For 16 crystals that contain sulfur, the table gives the band gaps as calculated with HSE06@PBE. The calculations were run in GPAW 26.7.0. The relaxation of the structures was done separately, with PBEsol, before these calculations. I added the mean atomic mass for comparison. It comes from the formula, not from the calculations.

| crystal | mean atomic mass (u) | band gap (eV) |
|---|---|---|
| KCSN (Pbcm) | 24.29 | 5.14 |
| Cd4TeSeS2 (P-4m2) | 90.04 | 1.22 |
| Cd2SeSO6 (Pm) | 43.18 | 3.77 |
| MgCdSeS (Cm) | 61.94 | 2.51 |
| MgPbS2 (P-4m2) | 73.91 | 1.51 |
| ZnCd3TeS3 (R3m) | 78.30 | 1.68 |
| LiPt2S3 (R-3m) | 82.21 | 1.58 |
| Mg5HgTe5S (Cm) | 82.68 | 2.32 |
| MgS2 (Pa-3) | 29.48 | 3.53 |
| ZnBeS2 (R3m) | 34.63 | 3.91 |
| Zn2CdSeS2 (Imm2) | 64.38 | 2.25 |
| Cd3Te2S (P3m1) | 104.08 | 0.87 |
| Li2YBiS4 (C2/m) | 55.00 | 2.63 |
| LiNbS3 (R-3) | 39.21 | 1.90 |
| Cd2Pb2SeS3 (P3m1) | 101.80 | 1.87 |
| Au8SO3 (P-42m) | 137.98 | 1.46 |

On the whole, the mean atomic mass tends to be lower where the band gap is larger. Compare MgCdSeS and LiNbS3: the band gap is larger for MgCdSeS (2.51 eV, against 1.90 eV), but the mean atomic mass is higher (61.94 u, against 39.21 u). A further case is Mg5HgTe5S compared with MgPbS2. Their band gap values are 2.32 eV and 1.51 eV, so the larger band gap belongs to Mg5HgTe5S, while their mean atomic mass values are 82.68 u and 73.91 u, which means the mean atomic mass of Mg5HgTe5S is higher. KCSN has the largest band gap in the table, 5.14 eV, and Cd3Te2S the smallest, 0.87 eV. With band gaps of 1.90 eV and 1.87 eV, LiNbS3 and Cd2Pb2SeS3 hardly differ in this respect. In mean atomic mass, though, they are clearly apart: 39.21 u for LiNbS3 and 101.80 u for Cd2Pb2SeS3. For the 4 crystals that contain tellurium, the average band gap is 1.52 eV. For all the others it is 2.67 eV.